We run PBE calculations in VASP 6.6.1 on 11 crystals that contain niobium and collect their density, maximum zone-centre phonon frequency without LO shift and formation energy in the table below.

\begin{tabular}{lrrrr}
\hline
crystal & structure & density (g/cm³) & max. phonon at Γ, no LO shift (cm⁻¹) & formation energy (eV/atom) \\
\hline
NbCo2Ru & P4/mmm & 10.0 & 227.4 & -0.1580 \\
TaNbRu2 & I4/mmm & 12.4 & 191.3 & -0.2518 \\
TiNbCo2 & P4/mmm & 8.0 & 280.7 & -0.2699 \\
TiNbAl6 & Cmmm & 3.9 & 374.6 & -0.4153 \\
TaNbP4 & Cm & 6.9 & 428.6 & -0.7117 \\
ZrNbN2 & P-6m2 & 7.7 & 626.4 & -1.4072 \\
Rb3NbO8 & I-42m & 3.7 & 881.9 & -1.4288 \\
K3NbO8 & I-42m & 2.9 & 882.5 & -1.4379 \\
NbSnPb2O6 & P4/mmm & 8.5 & 612.5 & -1.6745 \\
TaNbAg2O6 & R3 & 7.8 & 865.2 & -1.9408 \\
NbAlO4 & Cmmm & 4.8 & 799.4 & -2.7862 \\
\hline
\end{tabular}

When the maximum zone-centre phonon frequency without LO shift goes up, the formation energy mostly goes down. Compare K3NbO8 with NbAlO4. With 882.5 cm⁻¹ against 799.4 cm⁻¹, K3NbO8 has the higher maximum zone-centre phonon frequency without LO shift, yet its formation energy of -1.4379 eV/atom comes out higher than the -2.7862 eV/atom we find for NbAlO4. We get a mean formation energy of -1.8536 eV/atom for the 5 crystals that contain oxygen and -0.5356 eV/atom for all the others. The formation energy runs from -2.7862 eV/atom for NbAlO4 up to -0.1580 eV/atom for NbCo2Ru.